### Results for crystals of two elements: density of states near the Fermi level, volume per atom and density

We calculated density of states near the Fermi level, volume per atom and density for 7 crystals of two elements. The runs used revPBE in SIESTA. Results are in the table. Mean atomic mass comes from the chemical formula, not from the calculations.

| crystal | structure | DOS within 0.2 eV of the Fermi level (states/eV per atom) | mean atomic mass (u) | volume per atom (Å³) | density (g/cm³) |
|---|---|---|---|---|---|
| Al3Ni2 | P-3m1 | 0.3 | 40 | 14.11 | 4.669 |
| FeNi3 | Cu3Au type | 0.7 | 58 | 11.37 | 8.465 |
| InCu2 | P6_3/mmc | 0.2 | 81 | 16.22 | 8.254 |
| FePd3 | Cu3Au type | 0.8 | 94 | 14.97 | 10.402 |
| Cu3Pt | Cu3Au type | 0.4 | 96 | 13.24 | 12.090 |
| Hf2N | rutile | 0.4 | 124 | 15.82 | 12.984 |
| FePt3 | Cu3Au type | 1.0 | 160 | 15.21 | 17.498 |

Crystals with a higher density of states near the Fermi level mostly have a higher density as well. The trend fails for FePd3 and Hf2N. Of the two, FePd3 has the higher density of states near the Fermi level, at 0.8 states/eV per atom against 0.4 states/eV per atom. Yet its density of 10.402 g/cm³ is lower than the 12.984 g/cm³ of Hf2N. The density of states near the Fermi level increases step by step down the group: FeNi3 0.7 states/eV per atom, FePd3 0.8 states/eV per atom, FePt3 1.0 states/eV per atom. revPBE usually gives volumes slightly larger than measured. Densities are therefore slightly too low.